Table of band gaps for crystals of space group Pm that contain nitrogen

Below are calculated values of the band gaps for 15 crystals of space group Pm that contain nitrogen. The method is PBEsol, and the program is Quantum ESPRESSO. The crystal structures had been relaxed with PBE before these calculations. Unlike the other columns, the mean atomic mass comes from the formula alone.

| crystal | band gap (eV) | mean atomic mass (u) |
|---|---|---|
| GaAl3N4 | 3.33 | 26 |
| Al2GaBN4 | 3.15 | 24 |
| Si3Ge3N8 | 3.04 | 30 |
| SiGe5N8 | 2.10 | 36 |
| Al2GaInN4 | 1.52 | 37 |
| Hf3GeSn2N8 | 1.02 | 68 |
| Y3AlGa3InN8 | 1.00 | 46 |
| Ga3BSb4N8 | 0.61 | 51 |
| Y4Sc2AlInN8 | 0.58 | 44 |
| SiGe3SnPbN8 | 0.58 | 49 |
| Si3Pb3N8 | 0.00 | 58 |
| GaIn3N4 | 0.00 | 59 |
| In4SbAs2N | 0.00 | 93 |
| Ga4SbAs2N | 0.00 | 71 |
| Al4SbAs2N | 0.00 | 49 |

The mean band gap is 0.00 eV for the 3 crystals that contain arsenic. It is 1.41 eV for the remaining crystals. The table shows an inverse link. A higher mean atomic mass mostly comes with a smaller band gap. Hf3GeSn2N8 does not fit the pattern when set beside Al4SbAs2N. Its mean atomic mass is higher (68 u against 49 u). Its band gap is larger (1.02 eV against 0.00 eV).